## Calculated Young's modulus and volume per atom of crystals that contain silicon

This table gives Young's modulus and volume per atom for 6 crystals that contain silicon. Calculations done in VASP 6.6.1 at the LAK level.

| crystal | structure | Young's modulus (GPa) | volume per atom (Å³) |
|---|---|---|---|
| FeSi | CsCl type | 321.4 | 10.337 |
| HfPtSi | half-Heusler | 192.7 | 18.901 |
| Si3Ge | P-4m2 | 167.1 | 21.223 |
| SiGe | R-3m | 153.4 | 22.048 |
| Si3Sn | P-4m2 | 136.0 | 24.049 |
| SiSn | zinc blende | 105.0 | 28.377 |

Sorted by Young's modulus, the crystals stand in exactly the reverse order of volume per atom. No exceptions. SiSn has the largest volume per atom in the table, 28.377 Å³. FeSi has the smallest, 10.337 Å³.